**Table of bulk modulus and transverse speed of sound for crystals of space group P-4m2**

We list 13 crystals of space group P-4m2 in the table below. Each row shows the bulk modulus and transverse speed of sound of one crystal. These values were computed with r2SCAN in VASP.

| crystal | bulk modulus (GPa) | transverse speed of sound (km/s) |
|---|---|---|
| Al3CuAs2Se2 | 74 | 2.98 |
| GaInBi2 | 39 | 1.63 |
| Si3Sn | 79 | 3.80 |
| MgHgSe2 | 50 | 1.65 |
| B2AsP | 156 | 6.07 |
| GaBN2 | 268 | 5.85 |
| GaInAs2 | 65 | 2.59 |
| Si3Ge | 92 | 4.57 |
| In4Sb3As | 51 | 2.05 |
| Mg2TeSe | 43 | 2.10 |
| CdSnAs2 | 56 | 2.10 |
| HgCdTe2 | 40 | 1.45 |
| GeC3 | 265 | 6.81 |

The highest transverse speed of sound belongs to GeC3. The lowest transverse speed of sound belongs to HgCdTe2. The table shows a tendency. The transverse speed of sound mostly grows with the bulk modulus. In4Sb3As and Mg2TeSe form an exception. In4Sb3As has the higher bulk modulus of the two, with 51 GPa against 43 GPa. Its transverse speed of sound, however, is lower, with 2.05 km/s against 2.10 km/s.